**Table of formation energy and density for crystals of 5 elements**

The table lists the formation energy and density of 18 crystals of 5 elements, calculated with r2SCAN in the unnamed plane-wave code.

| crystal | structure | formation energy (eV/atom) | density (g/cm³) |
|---|---|---|---|
| BaSrZrTiO6 | P4/nmm | -3.504 | 5.708 |
| YScAlInO6 | R3 | -3.166 | 5.398 |
| Ba2SrCaNb2O9 | P-3m1 | -3.110 | 5.301 |
| CsScWMoO8 | P3m1 | -2.654 | 4.062 |
| BaCaWPbO6 | I-4 | -2.612 | 7.631 |
| HfSiGeSnO8 | Imm2 | -2.455 | 6.995 |
| Sr2ZnCu2S2O2 | I4/mmm | -1.661 | 5.443 |
| ScAlCuAgS4 | I-4 | -1.140 | 3.682 |
| La2Sc2Ga2InN7 | Imm2 | -0.912 | 6.504 |
| Y2ScAl2In3N8 | Cmm2 | -0.901 | 6.301 |
| MgCuAgSiSe4 | I-4 | -0.617 | 4.774 |
| MnCuAgSnSe4 | I-4 | -0.473 | 5.426 |
| Cd3Hg3Te2SeS3 | P31m | -0.456 | 6.469 |
| Mn4Al4Co3NiSi4 | P-43m | -0.334 | 6.415 |
| Al4In2Sb4AsP | Cm | -0.276 | 4.510 |
| AlGa6In5Sb9As3 | Cm | -0.269 | 5.430 |
| Al2GaBSbAs5 | R3m | -0.104 | 4.593 |
| Al2GaInB2Sb6 | C2 | 0.116 | 5.230 |

Formation energy and density show no consistent trend with respect to each other here. BaCaWPbO6 has the highest density in the table (7.631 g/cm³), and ScAlCuAgS4 has the lowest density (3.682 g/cm³).